For 11 crystals of space group P3m1, the table gives the elastic constant C44, formation energy and elastic constant C13 as calculated with PET-OMat-S in UPET. Some of the crystals here exist only on paper, and calculations such as these do not reveal which of them can be made.

```
crystal      C44 (GPa)  formation energy (eV/atom)  C13 (GPa)
TiVCrN3            161                     -1.0832        174
TiVC                36                     -0.5687         76
CaBe2CS             61                     -0.5500         40
BeCd5Te4Se2         14                     -0.4511         27
W3Mo5N8            212                     -0.4168        207
Ni2AuPtSi2          40                     -0.3089        107
Li3Au5              13                     -0.2290         47
CuIrSbAs             1                     -0.0738         69
Ga2CS               30                     -0.0460         24
CdSnSb2             11                      0.0059         18
CuAg2Ir3            41                      0.1982        112
```

At the top of the range of elastic constant C13 is W3Mo5N8 with 207 GPa. At the bottom is CdSnSb2 with 18 GPa. A higher elastic constant C13 mostly goes with a higher elastic constant C44 in this table. Compare CuIrSbAs with Ga2CS. The elastic constant C13 of CuIrSbAs is higher (69 GPa against 24 GPa), while its elastic constant C44 is lower (1 GPa against 30 GPa). Likewise, TiVC does not fit the pattern when set beside CaBe2CS. Its elastic constant C13 is higher (76 GPa against 40 GPa), yet the elastic constant C44 of TiVC is lower than that of CaBe2CS, 36 GPa against 61 GPa.